I ran PBE calculations in VASP 6.6.1 for 14 crystals that contain aluminium, and the table gives the resulting densities. The mean atomic mass did not need a calculation and simply followed from the chemical formula.

```
crystal,structure,mean atomic mass (u),density (g/cm³)
Ta9Al,C2/m,166,15.24
AlSn4,Im-3m,100,5.79
LaAl3Ag,Cmcm,66,5.13
AlSe,P6/mmm,53,4.52
AlGa3N2,P-3m1,44,4.59
Al4Cu,I4/m,34,3.68
Al2Cl,P4/mmm,30,2.28
Sc2AlF3,P4/mmm,29,3.08
ScAl3N4,Cmc2_1,23,3.28
Al3BN2,I-4m2,20,2.80
Al2H,P-1,18,2.37
AlCN,P-6m2,18,3.31
AlHF2,P-3m1,16,3.08
AlH5,P6/mmm,5,1.64
```

The density ranged from 1.64 g/cm³ for AlH5 up to 15.24 g/cm³ for Ta9Al. Crystals with a higher density mostly had a higher mean atomic mass as well. This did not hold for AlCN compared with Al2Cl. With a higher density of 3.31 g/cm³ against 2.28 g/cm³, AlCN still had a lower mean atomic mass, 18 u against 30 u. The lower density of Al2Cl despite its heavier atoms came down to volume. Each atom occupied 21.67 Å³ in Al2Cl but only 8.87 Å³ in AlCN, and density is mean atomic mass divided by volume per atom. Volumes from PBE are usually slightly above measured values, so the densities were probably a bit too low.